**Crystals of space group P-6m2 that contain carbon: elastic constant C13, Young's modulus, elastic constant C11 and maximum zone-centre phonon frequency without LO shift**

Here we collect the elastic constant C13, Young's modulus, elastic constant C11 and maximum zone-centre phonon frequency without LO shift of 11 crystals of space group P-6m2 that contain carbon. The values come from calculations with PET-OMat-S, run in UPET.

| crystal | C13 (GPa) | Young's modulus (GPa) | C11 (GPa) | max. phonon at Γ, no LO shift (cm⁻¹) |
|---|---|---|---|---|
| ScTiInC | 33 | 160 | 208.8 | 524 |
| Ti6CrSiC4 | 124 | 274 | 347.8 | 679 |
| Nb4CrC2N3 | 160 | 496 | 547.6 | 676 |
| ZrTi6CrC4 | 86 | 122 | 247.4 | 658 |
| Hf6VSiC4 | 93 | 257 | 306.2 | 652 |
| Ta6VSiC4 | 163 | 249 | 375.7 | 643 |
| TaVC2 | 88 | 205 | 313.5 | 724 |
| HfTiAl3C4 | 87 | 337 | 389.1 | 836 |
| Zr6AlSiC4 | 81 | 249 | 290.7 | 586 |
| TiNb3C2N2 | 156 | 304 | 486.1 | 697 |
| Ti6CrAlC4 | 102 | 263 | 337.2 | 673 |

- In this table, the elastic constant C13 of Ta6VSiC4 is the highest, at 163 GPa. That of ScTiInC is the lowest, at 33 GPa.
- In most cases, a higher elastic constant C11 comes with a higher elastic constant C13.
- HfTiAl3C4 and Ti6CrAlC4 break the pattern. The elastic constant C11 is 389.1 GPa for HfTiAl3C4 and 337.2 GPa for Ti6CrAlC4. The elastic constant C13 is 87 GPa for HfTiAl3C4 and 102 GPa for Ti6CrAlC4, so that of HfTiAl3C4 is lower.
- This is not the only exception. For TiNb3C2N2 and Ta6VSiC4, the elastic constant C11 is 486.1 GPa and 375.7 GPa, so TiNb3C2N2 has the higher elastic constant C11. The elastic constant C13 is 156 GPa for TiNb3C2N2 and 163 GPa for Ta6VSiC4, so the elastic constant C13 of TiNb3C2N2 is lower.